Results for films with (100) faces that contain phosphorus: mean nearest-neighbour distance, band gap and surface energy

Listed below are the mean nearest-neighbour distance, band gap and surface energy of 14 films with (100) faces that contain phosphorus, as calculated with r2SCAN using the unnamed code.

```
crystal,crystal structure,film,mean nearest-neighbour distance (Å),band gap (eV),surface energy (J/m²)
Ga6Sb2AsP3(100),C2,6.1 Å,2.4038,0.7,0.67
Sr2ZnAsP(100),Cmc2_1,6.3 Å,2.6412,0.6,0.97
AlIn2SbP2(100),I4mm,7.4 Å,2.4983,0.0,0.38
Ga5AsP3N(100),Imm2,3.8 Å,2.1758,0.9,0.63
TaNbP2(100),Imm2,8.3 Å,2.4665,0.0,2.90
AlGa4P5(100),Imm2,3.9 Å,2.2779,2.3,0.74
ZnP2(100),Pna2_1,9.2 Å,2.2259,1.5,0.61
In5Sb2P3(100),Imm2,6.5 Å,2.6009,0.8,0.59
BaZn2P2(100),I4/mmm,5.9 Å,2.5405,0.3,0.98
Cd2SiSnP4(100),I-4,11.5 Å,2.3592,1.1,0.90
LaNiBP(100),P4/nmm,8.1 Å,2.1504,0.0,1.20
AlBP2(100),C2/m,11.8 Å,2.0111,0.0,0.86
Ga3As2P(100),I-4m2,6.0 Å,2.3949,0.5,0.82
In3AsP2(100),Imm2,8.4 Å,2.5472,1.5,0.65
```

For the crystals in the table, the surface energy gives no clear indication of the mean nearest-neighbour distance. The largest mean nearest-neighbour distance in the table is found for Sr2ZnAsP(100), at 2.6412 Å, and the smallest for AlBP2(100), at 2.0111 Å.